The table lists the band gaps of 10 crystals that contain strontium, calculated with r2SCAN in the unnamed code. The mean atomic masses are determined by the formulas, not by the calculations.

```
crystal            band gap (eV)  mean atomic mass (u)
SrF2 (fluorite)              7.6                    42
SrCdCl4 (P-3m1)              4.0                    57
SrO2 (I4/mmm)                3.5                    40
SrSnO3 (Pm-3m)               2.2                    51
SrTe (CsCl type)             0.9                   108
SrRu2As2 (I4/mmm)            0.0                    88
SrPd2As2 (I4/mmm)            0.0                    90
SrPtAs (P6_3/mmc)            0.0                   119
SrY2 (Pn-3m)                 0.0                    88
SrOs (P4mm)                  0.0                   139
```

Crystals with a higher mean atomic mass tend to have a smaller band gap. The tendency does not hold for SrTe and SrRu2As2. The mean atomic mass of SrTe, 108 u, is higher than that of SrRu2As2, 88 u, but its band gap, 0.9 eV, is larger than the 0.0 eV of SrRu2As2. The mean band gap is 0.0 eV for the 3 crystals that contain arsenic and 2.6 eV for all others.